## Point defects in crystals that contain tantalum: distance to the site's neighbours and change in volume per atom

What follows is a table of 8 point defects in crystals that contain tantalum. The distance to the site's neighbours and change in volume per atom in it were calculated at the MACE-MPA-0 level with MACE 0.3.16.

```
crystal,crystal structure,defect,mean distance to neighbours (Å),change in volume (%)
K2TaNbO6,P4/mmm,16.7% Cl,2.3127,12.882
Ta2NbN3,P-6,16.7% Bi,2.3018,3.450
Ta3N5,Cmcm,16.7% Sn,2.1849,2.629
TaVC2,R-3m,25% W,2.1599,1.728
TaNb2N3,P2_1/m,8.33% F,2.4112,1.724
K2TaSbO6,P4/mmm,3.33% N,1.9900,0.385
NaLiTa2O6,R3,"W-doped, cell of 40 atoms",2.0023,0.063
CaTa2PbO6,I-42m,8.33% N,1.9913,-0.440
```

There is a general tendency for the change in volume per atom to be larger when the distance to the site's neighbours is larger, but it is a tendency, not a strict rule. Compare TaNb2N3 with 8.33% F with Ta2NbN3 with 16.7% Bi. Although TaNb2N3 with 8.33% F has the larger distance to the site's neighbours, 2.4112 Å against 2.3018 Å, its change in volume per atom of 1.724 % is smaller than that of Ta2NbN3 with 16.7% Bi, 3.450 %. The largest change in volume per atom in the table belongs to K2TaNbO6 with 16.7% Cl (12.882 %). The smallest belongs to CaTa2PbO6 with 8.33% N (-0.440 %). Averaged over the 3 crystals that contain niobium, the change in volume per atom comes to 6.019 %, compared with 0.873 % for the remaining ones. Compare K2TaNbO6 with 16.7% Cl and Ta2NbN3 with 16.7% Bi. Their distance to the site's neighbours is almost equal, 2.3127 Å and 2.3018 Å, while the change in volume per atom is 12.882 % for K2TaNbO6 with 16.7% Cl and 3.450 % for Ta2NbN3 with 16.7% Bi.